For 10 crystals that contain zirconium, the effective electron mass and band gap given below were calculated with PBE using VASP. PBE typically underestimates band gaps relative to measurement. Such calculations leave open whether each of these crystals can be synthesized. Some of them have been described only theoretically.

```
crystal	structure	electron mass (mₑ)	band gap (eV)
ZrHfCd2O6	I4/m	0.28	1.2
Zr5SiN8	R-3m	0.36	0.8
Sr2ZrPbO6	C2/m	0.38	2.0
BaSrZr2O6	Amm2	0.53	3.2
BaSrZr2O6	Cmcm	0.61	3.4
Y3ScZrHfO10	Cm	0.61	4.4
Ba2CaZr3O9	Amm2	0.65	3.3
Ca2ZrTiO6	C2/m	0.86	2.8
SrCaZrHfO6	I-4	0.87	4.0
CaZrAl2O6	R32	1.53	3.7
```

- On the whole, the effective electron mass increases with the band gap, though the trend admits exceptions.
- BaSrZr2O6 (Cmcm) has a larger band gap than Ca2ZrTiO6 (3.4 eV against 2.8 eV), yet its effective electron mass is smaller, at 0.61 mₑ against 0.86 mₑ.
- Another counterexample is Y3ScZrHfO10, whose band gap is larger than that of CaZrAl2O6 (4.4 eV against 3.7 eV), while its effective electron mass, at 0.61 mₑ, is smaller than the 1.53 mₑ of CaZrAl2O6.
- The effective electron mass ranges from 0.28 mₑ for ZrHfCd2O6 to 1.53 mₑ for CaZrAl2O6.
- The mean effective electron mass is 0.98 mₑ for the 4 crystals that contain calcium and 0.46 mₑ for all other crystals in the table.